Listed: minimum direct gaps of 10 crystals that contain tellurium, computed with G0W0@PBE in VASP. The geometries used here come from an earlier relaxation with PBEsol. Mean atomic masses are taken from the formulas, not from the calculations.

\begin{tabular}{lrr}
\hline
crystal & mean atomic mass (u) & minimum direct gap (eV) \\
\hline
GaAgTeSe (Cc) & 96.0 & 0.9 \\
Y2TeSe2 (I-4m2) & 92.7 & 1.6 \\
TiRuTe (half-Heusler) & 92.2 & 1.4 \\
NaSbTeSe (P3m1) & 87.8 & 0.6 \\
NaSbTeSe (R3m) & 87.8 & 1.7 \\
Zn2TeSe (R3m) & 84.3 & 1.5 \\
LiAgTe (half-Heusler) & 80.8 & 1.4 \\
MgTe (rock salt) & 76.0 & 3.2 \\
KLiTe (P4/nmm) & 57.9 & 3.9 \\
Mg4TeSeS2 (P3m1) & 46.0 & 2.8 \\
\hline
\end{tabular}

Where the mean atomic mass is higher, the minimum direct gap is usually smaller. The trend is not followed by Y2TeSe2 and NaSbTeSe (P3m1). The mean atomic mass of Y2TeSe2 is higher (92.7 u, against 87.8 u for NaSbTeSe (P3m1)), while the minimum direct gap of Y2TeSe2, at 1.6 eV, is larger than the 0.6 eV of NaSbTeSe (P3m1).